**Surface energy, mean nearest-neighbour distance and electron affinity, films with (001) faces**

Below are surface energy, mean nearest-neighbour distance and electron affinity of 10 films with (001) faces. All values were calculated with r2SCAN in VASP 6.6.1.

| crystal | crystal structure | film | surface energy (J/m²) | mean nearest-neighbour distance (Å) | electron affinity (eV) |
|---|---|---|---|---|---|
| PbS(001) | rock salt | 9.0 Å | 0.31 | 2.87 | 3.331 |
| GeO2(001) | rutile | 5.8 Å | 1.40 | 1.79 | 5.519 |
| BaCeO3(001) | Pnma | 9.3 Å | 0.91 | 2.27 | 3.120 |
| CaTiO3(001) | Pnma | 10.7 Å | 1.16 | 1.96 | 3.285 |
| ScBN2(001) | C2/m | 14.6 Å | 0.66 | 1.65 | 4.216 |
| SrZrO3(001) | Pnma | 11.5 Å | 1.31 | 2.12 | 1.764 |
| HfTiO4(001) | C2/m | 6.5 Å | 0.68 | 1.89 | 3.229 |
| InI(001) | Cmcm | 4.7 Å | 0.12 | 3.16 | 3.237 |
| YN(001) | rock salt | 12.3 Å | 1.14 | 2.37 | 2.693 |
| GaInS3(001) | C2/m | 14.0 Å | 0.76 | 2.34 | 5.707 |

Electron affinity spans from 1.764 eV for SrZrO3(001) to 5.707 eV for GaInS3(001). Mean nearest-neighbour distance and electron affinity are not clearly related here. Similar mean nearest-neighbour distance, different electron affinity: YN(001) at 2.37 Å and 2.693 eV, GaInS3(001) at 2.34 Å and 5.707 eV.